Crystals of space group P4mm: minimum direct gaps

Using FLEUR MaX-R8.1 with PBEsol, we calculated the minimum direct gaps of 11 crystals of space group P4mm. Here are the numbers. The geometries come from an earlier relaxation with r2SCAN. The mean atomic mass needs no calculation of this kind, since the formula fixes it.

```json
[
  {"crystal": "K2Mg2SbP", "mean atomic mass (u)": 46.6, "minimum direct gap (eV)": 1.14},
  {"crystal": "Sc2GaInN4", "mean atomic mass (u)": 41.3, "minimum direct gap (eV)": 0.48},
  {"crystal": "CaTiO3", "mean atomic mass (u)": 27.2, "minimum direct gap (eV)": 2.83},
  {"crystal": "Cs2Mg2SbP", "mean atomic mass (u)": 77.9, "minimum direct gap (eV)": 1.03},
  {"crystal": "Ba2TiSnO6", "mean atomic mass (u)": 53.7, "minimum direct gap (eV)": 3.00},
  {"crystal": "Sc2AlInN4", "mean atomic mass (u)": 36.0, "minimum direct gap (eV)": 0.37},
  {"crystal": "YSc2InN4", "mean atomic mass (u)": 43.7, "minimum direct gap (eV)": 0.34},
  {"crystal": "Rb2Mg2SbP", "mean atomic mass (u)": 62.0, "minimum direct gap (eV)": 1.04},
  {"crystal": "BaTiO3", "mean atomic mass (u)": 46.6, "minimum direct gap (eV)": 2.28},
  {"crystal": "LaAg2BiSe2O2", "mean atomic mass (u)": 94.2, "minimum direct gap (eV)": 0.42},
  {"crystal": "Na2Mg2SbP", "mean atomic mass (u)": 41.2, "minimum direct gap (eV)": 0.84}
]
```

The minimum direct gap is largest for Ba2TiSnO6 (3.00 eV) and smallest for YSc2InN4 (0.34 eV). We see no clear link between the mean atomic mass and the minimum direct gap for these crystals. The mean minimum direct gap is 2.70 eV for the group of 3 crystals that contain titanium, against 0.71 eV outside that group. Going down the group in the series Na2Mg2SbP 0.84 eV, K2Mg2SbP 1.14 eV, Rb2Mg2SbP 1.04 eV, Cs2Mg2SbP 1.03 eV, the minimum direct gap does not change in one direction throughout.